**Table: mean nearest-neighbour distance and surface energy for films with (010) faces**

In this table you will find 14 films with (010) faces. I computed their mean nearest-neighbour distance and surface energy with SevenNet-l3i5, running SevenNet.

| crystal | crystal structure | film | mean nearest-neighbour distance (Å) | surface energy (J/m²) |
|---|---|---|---|---|
| ZrTiN2(010) | C2/m | 9.3 Å | 2.107 | 2.14 |
| FeSb2(010) | Pnnm | 9.6 Å | 2.549 | 0.73 |
| Mg2TeS(010) | Cm | 4.3 Å | 2.476 | 0.27 |
| BaCa5(010) | C2/m | 12.0 Å | 3.956 | 0.29 |
| Au2O3(010) | Fdd2 | 12.8 Å | 1.996 | 0.84 |
| ScInN2(010) | C2/m | 8.1 Å | 2.184 | 1.75 |
| AlRu3(010) | Immm | 8.6 Å | 2.589 | 2.39 |
| Na2LiRh3O6(010) | C2/m | 9.4 Å | 2.085 | 1.31 |
| HfO2(010) | P2_1/c | 7.8 Å | 2.011 | 2.20 |
| ZrTa(010) | Cmmm | 9.5 Å | 2.826 | 1.06 |
| Nb2WCN2(010) | Amm2 | 4.4 Å | 2.107 | 2.34 |
| AlIn3P4(010) | Cm | 10.3 Å | 2.468 | 0.63 |
| ZrHfO4(010) | Pc | 5.0 Å | 2.018 | 1.44 |
| AuBiO3(010) | Ama2 | 13.2 Å | 2.067 | 0.47 |

Knowing the surface energy of a crystal in this table tells us little about its mean nearest-neighbour distance. At one end of the range in mean nearest-neighbour distance stands BaCa5(010) with 3.956 Å, at the other Au2O3(010) with 1.996 Å.